The table collects PBE results from VASP for the volume per atom and net spin moment per atom of 9 crystals of space group R-3m that contain rhodium.

```json
[
  {"crystal": "Y4Fe3Rh6Si5", "volume per atom (Å³)": 15.85, "net moment per atom (μB)": 0.14},
  {"crystal": "K6CrRhF12", "volume per atom (Å³)": 17.74, "net moment per atom (μB)": 0.15},
  {"crystal": "Fe2Rh8As3P2", "volume per atom (Å³)": 14.80, "net moment per atom (μB)": 0.18},
  {"crystal": "Ni2Cu3Rh3", "volume per atom (Å³)": 12.88, "net moment per atom (μB)": 0.28},
  {"crystal": "VFe2Rh", "volume per atom (Å³)": 12.11, "net moment per atom (μB)": 0.36},
  {"crystal": "Co2RhIr", "volume per atom (Å³)": 12.86, "net moment per atom (μB)": 0.98},
  {"crystal": "Co2PtRh", "volume per atom (Å³)": 13.25, "net moment per atom (μB)": 1.17},
  {"crystal": "Co2NiRh", "volume per atom (Å³)": 11.97, "net moment per atom (μB)": 1.21},
  {"crystal": "Co3Rh", "volume per atom (Å³)": 11.95, "net moment per atom (μB)": 1.44}
]
```

Of all crystals listed, Co3Rh shows the largest net spin moment per atom, at 1.44 μB, while Y4Fe3Rh6Si5 shows the smallest, at 0.14 μB. The net spin moment per atom mostly decreases as the volume per atom increases: a larger volume per atom usually comes with a smaller net spin moment per atom. The tendency does not hold for Co2PtRh and VFe2Rh. With a volume per atom of 13.25 Å³, Co2PtRh exceeds VFe2Rh (12.11 Å³) in this respect, but its net spin moment per atom of 1.17 μB is larger than that of VFe2Rh, which is 0.36 μB. Although the volume per atom of VFe2Rh (12.11 Å³) is close to that of Co3Rh (11.95 Å³), the two differ clearly in net spin moment per atom, with 0.36 μB and 1.44 μB. Crystals that contain cobalt, 4 in number, reach a mean net spin moment per atom of 1.20 μB, while the others reach 0.22 μB.